Band gaps of crystals of three elements

The table lists band gaps for 15 crystals of three elements, calculated with PBEsol+D3(BJ) in GPAW. Structural relaxation preceded these calculations and was done with LDA. Unlike the other columns, the mean atomic mass comes from the formula alone.

```
crystal            band gap (eV)  mean atomic mass (u)
AgAu2Sn (P-6m2)            0.000                   155
Ca2Au2Pb (P4/mbm)          0.000                   136
Lu2SiGe (Pmn2_1)           0.000                   113
GaIn2Sb3 (P3m1)            0.000                   111
GePbSe3 (Cm)               0.000                   103
In5As4P (I-4)              0.000                    90
AlGa2Sb3 (P3m1)            0.459                    89
Li2Zn3Te4 (P-43m)          1.529                    80
Ga5As4P (I-4)              0.967                    68
K2ICl (R-3m)               3.938                    60
KLaO2 (R-3m)               3.674                    53
ZnCuO2 (P-4m2)             0.000                    40
SiGeO4 (F-43m)             4.561                    27
SiGeO4 (Pmma)              4.241                    27
Mg2ZnO3 (P2_1/m)           3.217                    27
```

The mean atomic mass and the band gap largely run against each other: a higher mean atomic mass usually comes with a smaller band gap. The trend does not hold for AlGa2Sb3 and ZnCuO2. With 89 u against 40 u, the mean atomic mass of AlGa2Sb3 is higher, while its band gap, 0.459 eV against 0.000 eV, is larger. The mean band gap is 3.139 eV for the 5 crystals that contain oxygen and 0.689 eV for the remainder.